For 9 elemental crystals, the elastic constant C13, mean nearest-neighbour distance, density of states near the Fermi level and elastic constant C33 were calculated with PBEsol using GPAW. The results are collected in the following table.

```
crystal	structure	C13 (GPa)	mean nearest-neighbour distance (Å)	DOS within 0.2 eV of the Fermi level (states/eV per atom)	C33 (GPa)
Y	P6_3/mmc	19.73	3.500	1.52	89
Os	hcp	237.58	2.666	0.57	887
Na	I4/mmm	7.31	3.612	0.46	9
Mg	P6_3/mmc	21.69	3.154	0.43	70
Mg	I4/mmm	35.30	3.081	0.43	50
Cu	hcp	102.05	2.531	0.33	293
Au	hcp	135.64	2.877	0.31	235
Cd	I4/mmm	45.86	2.892	0.30	149
Au	I4/mmm	162.60	2.850	0.29	236
```

As a rule, though not without exceptions, a larger mean nearest-neighbour distance is accompanied by a lower elastic constant C33. A counterexample is provided by Y and Mg (I4/mmm). The former has the larger mean nearest-neighbour distance, 3.500 Å as opposed to 3.081 Å, but the higher elastic constant C33, 89 GPa as opposed to 50 GPa.